We calculate the formation energy and lattice parameter a of 13 crystals of space group I-4m2 that contain tellurium with LDA, running GPAW, and collect the results in this table. The mean atomic mass does not come from the calculations. It follows directly from the formula.

| crystal | mean atomic mass (u) | formation energy (eV/atom) | a (Å) |
|---|---|---|---|
| GeBi2Te4 | 143 | -0.04 | 6.0744 |
| GeBiSbTe4 | 131 | -0.01 | 6.0161 |
| GeSb2Te4 | 118 | 0.00 | 5.9555 |
| GeBi2Te2Se2 | 129 | -0.11 | 5.9287 |
| GaGeSbTe4 | 111 | -0.03 | 5.8356 |
| GeSb2Te2Se2 | 104 | -0.06 | 5.8159 |
| Sc2GeTe2Se2 | 82 | -0.98 | 5.6430 |
| CdHg2Te3 | 149 | -0.23 | 4.5538 |
| ZnHg2Te3 | 142 | -0.23 | 4.4386 |
| ZnCd2Te2S | 96 | -0.46 | 4.2717 |
| Zn2HgTe2Se | 111 | -0.37 | 4.2338 |
| Zn2CdTe2Se | 96 | -0.44 | 4.2204 |
| BeCd2Te2S | 87 | -0.43 | 4.1368 |

The lattice parameter a and the formation energy tend to rise together: a larger lattice parameter a usually comes with a higher formation energy. Sc2GeTe2Se2 breaks the pattern relative to Zn2HgTe2Se. Its lattice parameter a is larger (5.6430 Å against 4.2338 Å), while its formation energy is lower (-0.98 eV/atom against -0.37 eV/atom). The lattice parameter a of GeBi2Te4 (6.0744 Å) is larger than that of GeSb2Te4 (5.9555 Å), and still the formation energy of GeBi2Te4, -0.04 eV/atom, is lower than the 0.00 eV/atom of GeSb2Te4. This pair also runs against the tendency. GeBi2Te4 has the largest lattice parameter a in the table, at 6.0744 Å, and BeCd2Te2S has the smallest, at 4.1368 Å.